The density of states near the Fermi level and Fermi velocity reported here for 13 crystals that contain aluminium are calculated values. They were obtained with SIESTA, using BLYP. The geometries were not relaxed in these calculations but had been optimized earlier with PBE. The column for the mean atomic mass contains no calculated results, since this quantity is determined by the formula.

| crystal | structure | DOS within 0.2 eV of the Fermi level (states/eV per atom) | mean Fermi velocity (×10⁵ m/s) | mean atomic mass (u) |
|---|---|---|---|---|
| AlCo2Ir | P4/mmm | 1.00 | 2.7 | 84 |
| TaAlCo2 | P4/mmm | 0.74 | 3.7 | 81 |
| TiAlSb2 | P-4m2 | 0.97 | 1.4 | 80 |
| Al2CoPt | P4/mmm | 0.36 | 6.2 | 77 |
| Al2CoIr | P4/mmm | 0.31 | 4.1 | 76 |
| Zr3Al | Cu3Au type | 0.75 | 3.3 | 75 |
| AlCo2Mo | P4/mmm | 0.52 | 3.7 | 60 |
| NbAlCo2 | P4/mmm | 0.75 | 3.8 | 59 |
| TiAlCoNi | P4mm | 0.86 | 2.6 | 48 |
| Al2CoCu | P4/mmm | 0.41 | 5.4 | 44 |
| Al2NiCu | Cm | 0.24 | 8.3 | 44 |
| TiAlP2 | P-4m2 | 0.85 | 2.0 | 34 |
| TiAlN2 | P-4m2 | 0.61 | 2.8 | 26 |

The Fermi velocity ranges from 1.4 ×10⁵ m/s for TiAlSb2 to 8.3 ×10⁵ m/s for Al2NiCu. The densities of states near the Fermi level and Fermi velocities in the table are broadly anticorrelated: crystals with a higher density of states near the Fermi level mostly show a lower Fermi velocity. This trend is not followed by NbAlCo2 and TiAlN2. For NbAlCo2, the density of states near the Fermi level is 0.75 states/eV per atom and the Fermi velocity is 3.8 ×10⁵ m/s, while for TiAlN2 they are 0.61 states/eV per atom and 2.8 ×10⁵ m/s. Thus the density of states near the Fermi level of NbAlCo2 is higher, but its Fermi velocity is higher. Averaged over the 4 crystals that contain titanium, the Fermi velocity is 2.2 ×10⁵ m/s. For the other crystals, the average is 4.6 ×10⁵ m/s.